# Calculated volume per atom and formation energy of crystals of space group P4/mmm that contain oxygen

The table below lists the volume per atom and formation energy of 16 crystals of space group P4/mmm that contain oxygen, as calculated with PBEsol in Quantum ESPRESSO. The mean atomic mass is included for reference. It is obtained from the formula and does not depend on the calculations.

| crystal | mean atomic mass (u) | volume per atom (Å³) | formation energy (eV/atom) |
|---|---|---|---|
| Sr2HgPdO4 | 68.3 | 17.8 | -1.55 |
| Sr2NbAlO6 | 39.1 | 12.0 | -3.07 |
| Ca2HgPdO4 | 56.4 | 16.8 | -1.46 |
| Ba2HfPbO6 | 75.6 | 14.9 | -2.63 |
| Ba2TiPbO6 | 62.6 | 14.1 | -2.45 |
| Rb2Hf2O5 | 67.5 | 16.2 | -2.82 |
| Ba2ZrPbO6 | 66.9 | 15.1 | -2.55 |
| CsNb2TlO7 | 57.7 | 15.4 | -2.04 |
| KLaNb2O6 | 46.0 | 12.9 | -2.85 |
| Ca2ScNbO6 | 31.4 | 12.7 | -3.06 |
| Ba2CaTa3O9 | 66.8 | 13.2 | -2.95 |
| Ba2NbFeO6 | 51.9 | 13.1 | -2.61 |
| Zn2Cd2SO3 | 54.5 | 13.2 | -0.89 |
| Ba2ZrRuO6 | 56.3 | 13.6 | -2.63 |
| SrHfSnPbO6 | 68.8 | 13.7 | -2.45 |
| CdFeO2 | 50.1 | 11.5 | -0.94 |

A higher mean atomic mass is, for the most part, accompanied by a larger volume per atom. The comparison of SrHfSnPbO6 with Ca2HgPdO4 runs against this tendency. Although the mean atomic mass of SrHfSnPbO6 is higher, at 68.8 u compared with 56.4 u, its volume per atom of 13.7 Å³ is smaller than the 16.8 Å³ of Ca2HgPdO4.

Among all entries, the volume per atom is largest for Sr2HgPdO4, with 17.8 Å³, and smallest for CdFeO2, with 11.5 Å³. Along Ba2TiPbO6 14.1 Å³, Ba2ZrPbO6 15.1 Å³, Ba2HfPbO6 14.9 Å³, where a single element descends its group, the volume per atom rises at some steps and falls at others.